All outward shift of the neighbours, maximum shift of a host atom and defect formation energy values for the 9 point defects in crystals that contain oxygen below were calculated in MACE 0.3.16 at the MACE-MPA-0 level.

| crystal | crystal structure | defect | mean outward shift of neighbours (Å) | max. shift of a host atom (Å) | defect formation energy (eV) |
|---|---|---|---|---|---|
| Zr3HfO8 | I-42m | Zr vacancy (site 2 of 2), cell of 23 atoms | 0.298 | 0.313 | 15.19 |
| ZrHfTi2O8 | Cmm2 | O vacancy (site 4 of 4), cell of 23 atoms | 0.221 | 0.304 | 4.90 |
| Sr2TiNbO6 | P4/mmm | O vacancy (next to 1 Nb and 1 Ti), cell of 29 atoms | -0.020 | 0.215 | 5.92 |
| Zn3CdO4 | Cm | Cd vacancy (site 2 of 2), cell of 31 atoms | 0.075 | 0.172 | 3.73 |
| GeSn3O8 | C2/m | Ge-on-Sn antisite (site 1 of 2), cell of 36 atoms | -0.116 | 0.140 | 0.39 |
| SnO2 | P4_2/mnm | Sn vacancy, +3% biaxial strain in the (001) plane, cell of 23 atoms | 0.113 | 0.134 | 6.17 |
| ScInCdO4 | R3m | Cd vacancy, cell of 27 atoms | 0.085 | 0.100 | 3.99 |
| AlGaO3 | R-3 | Al-on-Ga antisite, cell of 40 atoms | -0.054 | 0.069 | -2.83 |
| HfSn3O8 | P2/m | Hf-on-Sn antisite (site 2 of 2), cell of 24 atoms | -0.001 | 0.023 | -5.41 |

The maximum shift of a host atom and the defect formation energy tend to rise together: where the maximum shift of a host atom is larger, the defect formation energy is mostly higher too. The tendency does not hold for every pair. The O vacancy in ZrHfTi2O8 has the larger maximum shift of a host atom (0.304 Å against 0.134 Å for the Sn vacancy in SnO2), yet its defect formation energy of 4.90 eV is lower than that of the Sn vacancy in SnO2, at 6.17 eV. The defect formation energy ranges from -5.41 eV for the Hf-on-Sn antisite in HfSn3O8 up to 15.19 eV for the Zr vacancy in Zr3HfO8. Only neutral defects are treated, and the energies assume that atoms are exchanged with the pure elements.